This table gives calculated volume per atom and net spin moment per atom of 8 crystals that contain vanadium. The calculations were done with PBE+U in VASP 6.6.1.

```
crystal     structure  volume per atom (Å³)  net moment per atom (μB)
Cs6VSiF14        Cmmm                  21.0                      0.04
Cs2SrV4O12     P4/mmm                  19.5                      0.00
Ba2VGa3O8        P2_1                  16.6                      0.14
LaVO4        I4_1/amd                  15.6                      0.00
K2VCoF8          Cmme                  15.3                      0.33
Sr3VAuO6         R-3c                  14.5                      0.00
V2PbF8         I4/mmm                  13.7                      0.36
LiVW2O9         P-3m1                  12.9                      0.00
```

Net spin moment per atom and volume per atom do not appear to be linked in any clear way here.